**Worked example: net spin moment per atom and volume per atom of crystals of space group R3m**

The net spin moment per atom and volume per atom of 6 crystals of space group R3m were calculated with PBEsol. The program was GPAW. The results are in the table. Note the mean atomic mass column. It is taken from the formula, not from the calculations.

| crystal | net moment per atom (μB) | mean atomic mass (u) | volume per atom (Å³) |
|---|---|---|---|
| TiCrCo2Sb2 | 0.33 | 76.87 | 16.1 |
| MnInCl3 | 1.00 | 55.22 | 24.5 |
| TaMnB4 | 0.21 | 46.52 | 8.7 |
| NaTiBrN | 0.24 | 41.19 | 15.8 |
| KVSe2 | 0.50 | 62.00 | 22.9 |
| LiFe6Si2Ge2 | 0.82 | 49.40 | 11.9 |

Sort the crystals by net spin moment per atom. The volume per atom then mostly grows as well. So a larger net spin moment per atom tends to mean a larger volume per atom. The trend has exceptions. One is LiFe6Si2Ge2. Its net spin moment per atom is 0.82 μB, above the 0.33 μB of TiCrCo2Sb2. But its volume per atom, 11.9 Å³, is smaller than the 16.1 Å³ of TiCrCo2Sb2. Of all the crystals, MnInCl3 has the largest volume per atom. It is 24.5 Å³. At the other end stands TaMnB4, with 8.7 Å³. Whether all of these crystals can be made is not shown by calculations of this kind. Some exist only on paper.